Table of densities of states near the Fermi level for crystals of four elements

Listed here are 8 crystals of four elements with their densities of states near the Fermi level. The values were calculated with PBE, using SIESTA. The geometries were taken from an earlier relaxation with PBEsol. The mean atomic mass requires no calculation beyond the formula itself. These calculations say nothing about whether each crystal can be prepared, and some of them exist only on paper.

| crystal | structure | DOS within 0.2 eV of the Fermi level (states/eV per atom) | mean atomic mass (u) |
|---|---|---|---|
| CrWMo2N4 | P3m1 | 0.496 | 60.5 |
| Sr2GaPN4 | P4mm | 0.255 | 41.5 |
| ZrHf2Nb2N5 | Immm | 0.440 | 70.4 |
| ZrHfTi2N4 | I4/mmm | 0.393 | 52.7 |
| ZrTa2SiC2 | P-3m1 | 0.593 | 84.2 |
| Hf2Nb2Si3Ge | Pm | 0.496 | 87.5 |
| CoNiSiGe | Pm | 0.381 | 54.6 |
| Zr4Cu4HgGe | Cmmm | 0.771 | 89.2 |

The density of states near the Fermi level is highest for Zr4Cu4HgGe and lowest for Sr2GaPN4, the two values being 0.771 states/eV per atom and 0.255 states/eV per atom. On the whole, the mean atomic mass is higher where the density of states near the Fermi level is higher.

Compared with ZrHf2Nb2N5, CrWMo2N4 has the higher density of states near the Fermi level (0.496 states/eV per atom against 0.440 states/eV per atom) and yet the lower mean atomic mass (60.5 u against 70.4 u). Crystals that contain nitrogen, 4 in number, show a mean density of states near the Fermi level of 0.396 states/eV per atom, compared with 0.560 states/eV per atom for the rest.